The table lists the mean nearest-neighbour distance and effective electron mass of 6 crystals that contain antimony. All values were calculated with PBEsol in SIESTA.

```
crystal        structure  mean nearest-neighbour distance (Å)  electron mass (mₑ)
Al2GaSb3            P3m1                               2.6681                0.05
Al2Ga3Sb2As2P         Cm                               2.4765                0.06
Cs2AgSbBr6         Fm-3m                               2.9967                0.26
B5Sb2AsN2             C2                               1.7913                0.28
KSbF6              Fm-3m                               2.0082                1.22
NbSbS4               I-4                               2.3439                0.92
```

The mean nearest-neighbour distance ranges from 1.7913 Å for B5Sb2AsN2 to 2.9967 Å for Cs2AgSbBr6. A tendency is seen between mean nearest-neighbour distance and effective electron mass. Where the mean nearest-neighbour distance is larger, the effective electron mass is mostly smaller. One exception is Cs2AgSbBr6 compared with Al2GaSb3: Cs2AgSbBr6 has the larger mean nearest-neighbour distance of the two (2.9967 Å against 2.6681 Å), yet its effective electron mass is larger (0.26 mₑ against 0.05 mₑ).